Here we compare mean nearest-neighbour distance, band gap and formation energy for 8 crystals that contain gallium. The values come from calculations with r2SCAN, run in VASP 6.6.1.

| crystal | mean nearest-neighbour distance (Å) | band gap (eV) | formation energy (eV/atom) |
|---|---|---|---|
| Sc2GaInSe6 (P-3m1) | 2.66 | 0.0 | -1.06 |
| Sc5GaP6 (P4/mmm) | 2.64 | 0.0 | -1.36 |
| MgAl2Ga (I-4m2) | 2.90 | 0.0 | 0.00 |
| GaCuSe2 (R-3m) | 2.33 | 0.4 | -0.30 |
| Ga3InAs2P2 (Cm) | 2.40 | 1.2 | -0.45 |
| ScGaInN3 (I4mm) | 2.12 | 1.3 | -0.71 |
| Zn2GaAgS4 (Pmn2_1) | 2.32 | 2.2 | -0.80 |
| CaGa2Se4 (I-4) | 2.48 | 2.8 | -1.13 |

There is a tendency here. Crystals with a larger band gap mostly show a smaller mean nearest-neighbour distance. Take CaGa2Se4 and GaCuSe2. CaGa2Se4 has the larger band gap, 2.8 eV against 0.4 eV. But its mean nearest-neighbour distance is larger, 2.48 Å against 2.33 Å. Mean nearest-neighbour distance spans from 2.12 Å for ScGaInN3 to 2.90 Å for MgAl2Ga. So MgAl2Ga has the largest mean nearest-neighbour distance and ScGaInN3 the smallest mean nearest-neighbour distance.